**Table of volume per atom, density and formation energy for crystals that contain gallium**

I calculated the volume per atom, density and formation energy of 12 crystals that contain gallium with PBE, using GPAW 26.7.0, and collected the results in the table below. The mean atomic mass is not a result of the calculations. It follows directly from each formula.

```
crystal             volume per atom (Å³)  density (g/cm³)  mean atomic mass (u)  formation energy (eV/atom)
GaBi (zinc blende)                  33.4            6.926                139.35                       −0.01
Li4Y3GaSe8 (R3m)                    28.4            3.635                 62.25                       −1.27
GaSb (Pmmn)                         24.1            6.604                 95.74                        0.02
GaAlAs2 (F-43m)                     23.8            4.303                 61.64                       −0.41
Hf8Al3Ga (P422)                     20.4           10.731                131.55                       −0.30
LaGa3Rh (I4mm)                      20.3            7.374                 90.20                       −0.71
Ga2Co3Sn2 (Cm)                      16.4            8.028                 79.09                       −0.07
V3Ga (Pm-3n)                        13.8            6.691                 55.64                       −0.17
GaIn2H9 (P-3m1)                     13.1            3.247                 25.70                        0.32
Al5GaPN5 (P3m1)                     12.2            3.479                 25.47                       −0.97
Mn6AlGaC2 (Fm-3m)                   11.1            6.753                 45.04                       −0.17
Al2GaH9 (P-3m1)                     10.4            1.767                 11.06                        0.12
```

In this table GaIn2H9 reaches the highest formation energy, 0.32 eV/atom, while Li4Y3GaSe8 has the lowest formation energy, −1.27 eV/atom. Knowing the formation energy of a crystal in this table tells little about its volume per atom.